For 11 films with (10-10) faces, the table gives band gap, electron affinity and ionisation energy. The values come from PBEsol calculations run in SIESTA. The crystal structures were relaxed beforehand with PBE.

| crystal | crystal structure | film | band gap (eV) | electron affinity (eV) | ionisation energy (eV) |
|---|---|---|---|---|---|
| Rb2SnF6(10-10) | P-3m1 | 16.1 Å | 4.906 | 2.2 | 7.1 |
| BN(10-10) | wurtzite | 15.5 Å | 3.777 | 2.7 | 6.5 |
| ScAl3O6(10-10) | P-3m1 | 10.9 Å | 3.105 | 3.2 | 6.3 |
| SiC(10-10) | P6_3mc | 8.0 Å, H-capped | 2.656 | 2.4 | 5.0 |
| SiGe(10-10) | R-3m | 4.6 Å, H-capped | 1.999 | 3.1 | 5.1 |
| ScAlN2(10-10) | R-3m | 3.5 Å | 1.558 | 2.7 | 4.2 |
| CdTe(10-10) | P3_221 | 5.3 Å | 1.060 | 4.1 | 5.1 |
| Sc2AlN3(10-10) | – | 8 Å, Sc at the surface | 0.717 | 3.0 | 3.7 |
| Sn2PbS3(10-10) | P-3m1 | 10.8 Å | 0.418 | 4.2 | 4.6 |
| NbGaC2(10-10) | P6_3mc | 14.9 Å | 0.275 | 3.1 | 3.4 |
| Mg2CdO3(10-10) | P-3m1 | 5.4 Å | 0.195 | 2.3 | 2.5 |

The highest ionisation energy in the table belongs to Rb2SnF6(10-10), at 7.1 eV, and the lowest to Mg2CdO3(10-10), at 2.5 eV. As a rule, the entries with a larger band gap are also those with a higher ionisation energy. Compare SiC(10-10) with CdTe(10-10). SiC(10-10) has the larger band gap, 2.656 eV against 1.060 eV, and still its ionisation energy of 5.0 eV is lower than the 5.1 eV of CdTe(10-10).